Each row is one of 16 crystals of space group R3m. The columns give the longitudinal speed of sound and Young's modulus. These are calculated values (MACE-MPA-0, MACE).

```
crystal      longitudinal speed of sound (km/s)  Young's modulus (GPa)
Ag6SbPTe6                                   2.4                   17.5
Sn4Te3S5                                    3.1                   39.3
MgHgTeSe                                    3.2                   36.7
Mg4CdTe5                                    3.5                   31.4
Zn5Te4S                                     3.8                   53.7
AlIn4Sb2As3                                 3.8                   53.0
In7Sb3P4                                    3.9                   51.1
GaTlP2                                      4.1                   64.7
BaTiS3                                      4.4                   50.5
YTaW3Mo                                     4.6                  179.2
Sn4SeSO6                                    4.7                   90.8
HfVWC2                                      5.7                  261.2
Al2In3P5                                    5.8                   90.9
HfMoCN                                      5.9                  296.1
AlGaPN                                      6.3                  110.7
Zr2Ti2MoC5                                  8.7                  406.2
```

- The Young's modulus is highest for Zr2Ti2MoC5 (406.2 GPa) and lowest for Ag6SbPTe6 (17.5 GPa).
- Crystals with a higher Young's modulus tend to have a higher longitudinal speed of sound as well.
- Compare Zn5Te4S (Young's modulus 53.7 GPa, longitudinal speed of sound 3.8 km/s) with BaTiS3 (Young's modulus 50.5 GPa, longitudinal speed of sound 4.4 km/s). Zn5Te4S has the higher Young's modulus, yet the lower longitudinal speed of sound.
- Take the 3 crystals that contain carbon. On average, their Young's modulus is 321.2 GPa. The other crystals average 66.9 GPa.